For 11 crystals of space group C2/m, volume per atom and shear modulus were calculated with MACE-MPA-0 in MACE 0.3.16, and the table gives the results.

```
crystal     volume per atom (Å³)  shear modulus (GPa)
Mg4ZrSiO8                 11.143                74.13
Ni8Pd3Pt                  12.564                82.75
La5YTa2O14                14.975                66.00
Y6TaNbO14                 13.578                86.14
Mg4Ni3                    16.343                24.53
Al8CoNi3                  15.166                48.67
V2CoNiSi8                 14.033                59.74
ZrHfTi2N4                 10.796               132.75
ScGaCu2O4                 12.302                48.84
Cu3AuSn4                  20.524                21.55
ZrHfNb2O8                 12.676                70.58
```

The largest volume per atom is that of Cu3AuSn4, at 20.524 Å³, and the smallest is that of ZrHfTi2N4, at 10.796 Å³. Where the shear modulus is higher, the volume per atom is mostly smaller. The tendency fails for Y6TaNbO14 and ScGaCu2O4: shear modulus 86.14 GPa against 48.84 GPa, volume per atom 13.578 Å³ against 12.302 Å³. The crystal with the higher shear modulus, Y6TaNbO14, has the larger volume per atom. Mean volume per atom: 11.538 Å³ for the 3 crystals that contain zirconium, 14.936 Å³ for the others.